The table lists the lattice parameter a and density of 7 crystals of space group Pmmm that contain germanium, calculated with PW91 in SIESTA. The mean atomic mass follows from the formula alone and does not come from the calculations.

```json
[
  {"crystal": "Ta2SiGe", "mean atomic mass (u)": 115.65, "a (Å)": 3.580, "density (g/cm³)": 11.591},
  {"crystal": "Hf2SiGe", "mean atomic mass (u)": 114.42, "a (Å)": 3.792, "density (g/cm³)": 10.225},
  {"crystal": "GeSn3O8", "mean atomic mass (u)": 46.40, "a (Å)": 3.217, "density (g/cm³)": 6.271},
  {"crystal": "Zr2SiGe", "mean atomic mass (u)": 70.79, "a (Å)": 3.822, "density (g/cm³)": 6.180},
  {"crystal": "V2SiGe", "mean atomic mass (u)": 50.65, "a (Å)": 3.330, "density (g/cm³)": 6.046},
  {"crystal": "Si3GeO8", "mean atomic mass (u)": 23.74, "a (Å)": 2.770, "density (g/cm³)": 4.607},
  {"crystal": "Ti3GeO8", "mean atomic mass (u)": 28.69, "a (Å)": 2.956, "density (g/cm³)": 4.531}
]
```

There is a tendency for a higher mean atomic mass to go with a larger lattice parameter a. Ta2SiGe and Zr2SiGe go against this tendency. The mean atomic mass of Ta2SiGe is higher (115.65 u against 70.79 u), while its lattice parameter a is smaller: 3.580 Å against 3.822 Å. On average, the lattice parameter a is 2.981 Å for the 3 crystals that contain oxygen and 3.631 Å for the rest.